**Computed maximum shift of a host atom and defect formation energy for point defects in crystals that contain rhodium**

The table lists the maximum shift of a host atom and defect formation energy of 12 point defects in crystals that contain rhodium, calculated with PET-MAD-S 1.6 in UPET.

| crystal | crystal structure | defect | max. shift of a host atom (Å) | defect formation energy (eV) |
|---|---|---|---|---|
| RhIr3 | I4/mmm | Rh vacancy, cell of 31 atoms | 0.025 | 1.843 |
| BaRh2As2 | I4/mmm | N interstitial, cell of 26 atoms | 0.202 | 1.800 |
| ThAlRh | P-62m | B interstitial, cell of 28 atoms | 0.489 | 1.375 |
| RhMo | R-3m | Rh vacancy, −1% biaxial strain in the (0001) plane, cell of 31 atoms | 0.032 | 2.849 |
| RhTe | NiAs type | N interstitial, cell of 33 atoms | 0.526 | 2.625 |
| Al6Cu5Rh | Pmmm | Rh-on-Cu antisite (next to 8 Al, 5 Cu and 1 Rh), cell of 24 atoms | 0.054 | -2.103 |
| AlRhRu | I4mm | Rh vacancy, cell of 26 atoms | 0.121 | 1.877 |
| Rh3W | P6_3/mmc | W vacancy, +1% biaxial strain in the (0001) plane, cell of 23 atoms | 0.041 | 1.742 |
| Al2RhRu | Pm | Rh vacancy (site 1 of 3), cell of 23 atoms | 0.048 | 2.752 |
| MgRh | CsCl type | B interstitial, cell of 33 atoms | 0.535 | 0.215 |
| Cu6PtRh | P-6m2 | Pt-on-Cu antisite (site 1 of 2), cell of 24 atoms | 0.075 | -0.085 |
| Rh | hcp | Rh interstitial, cell of 37 atoms | 1.078 | 6.694 |

Of all entries, the Rh interstitial in Rh reaches the highest defect formation energy (6.694 eV), while the Rh-on-Cu antisite in Al6Cu5Rh shows the lowest (-2.103 eV). The maximum shift of a host atom does not follow the defect formation energy in any clear way here. The defects are neutral, and their energies refer to atoms exchanged with the pure elements.